For each of 19 crystals that contain carbon, the table gives the elastic constant C12 and volume per atom as calculated with PET-OMat-S in UPET 0.3.1.

```
crystal            C12 (GPa)  volume per atom (Å³)
ScMoC2 (P6_3/mmc)      87.30                11.110
TiMo3C4 (P3m1)        287.83                12.067
Zr3Hf2CN4 (I4mm)      179.15                12.134
Si3C (P-4m2)           58.82                14.894
TaAlC2 (P6_3mc)       141.29                13.264
TiSi4C5 (R3m)          98.35                11.049
YC2 (P6/mmm)          270.27                10.128
ZnFeC2O6 (R-3)         89.44                 9.993
Ti2Fe4PbC (R-3m)      113.28                12.970
TaVC2 (R3m)           167.88                12.846
Si12SnC3 (P3m1)        48.34                17.052
Cu4SeC4S3N4 (R3m)      26.61                18.142
Ge2Sn3C (I-4m2)        32.79                24.952
Ga5C3N (P6_3mc)        89.68                12.538
TaVCN (P-6)           227.45                10.760
HfMoC (P3m1)          106.26                14.184
CrMoCN (R3m)          263.43                 9.600
Ge5Sn2C (R3m)          33.64                23.355
HfSiC2 (R3m)           87.25                13.342
```

The highest elastic constant C12 in the table belongs to TiMo3C4 (287.83 GPa), the lowest to Cu4SeC4S3N4 (26.61 GPa). Where the elastic constant C12 is higher, the volume per atom is mostly smaller. Zr3Hf2CN4 does not follow this: its elastic constant C12 is higher than that of ZnFeC2O6 (179.15 GPa against 89.44 GPa), yet its volume per atom is larger (12.134 Å³ against 9.993 Å³). Another exception concerns TaAlC2 and ScMoC2: TaAlC2 has the higher elastic constant C12 (141.29 GPa against 87.30 GPa), yet its volume per atom of 13.264 Å³ is larger than the 11.110 Å³ of ScMoC2.